Computed defect formation energy and outward shift of the neighbours of selected point defects in crystals that contain silicon

The table below lists the defect formation energy and outward shift of the neighbours of 10 point defects in crystals that contain silicon, all calculated with PET-OMAD-S in UPET.

```
crystal      crystal structure                                                       defect  defect formation energy (eV)  mean outward shift of neighbours (Å)
Si3SnC4                     Cm                   Si vacancy (site 3 of 3), cell of 31 atoms                         6.871                                  0.47
SiGe                      C2/m            Ge-on-Si antisite (site 3 of 3), cell of 36 atoms                         0.021                                  0.04
Si4Ge                      R3m                   Si vacancy (site 2 of 8), cell of 39 atoms                         3.013                                 -0.50
SiC                zinc blende                           C-on-Si antisite, cell of 54 atoms                         3.055                                 -0.20
PdPt3Si3Ge                  Pm                          Pt-on-Pd antisite, cell of 32 atoms                        -0.155                                  0.01
W2MoSi6                   C222                                 Mo vacancy, cell of 35 atoms                         3.029                                 -0.07
Si3Ge2O10                 Imm2            Ge-on-Si antisite (site 1 of 2), cell of 30 atoms                         3.555                                  0.07
Pd2Pt2Si3Ge                 Pm   Pt vacancy (next to 2 Ge, 4 Pd and 4 Si), cell of 31 atoms                         2.216                                 -0.08
Si4GeC3                  P-43m                                 Ge vacancy, cell of 31 atoms                         0.904                                 -0.18
SiGe2Sn                    R3m  Si-on-Ge antisite (next to 3 Si and 1 Sn), cell of 28 atoms                         0.137                                 -0.04
```

No clear trend links the defect formation energy to the outward shift of the neighbours in this set of results.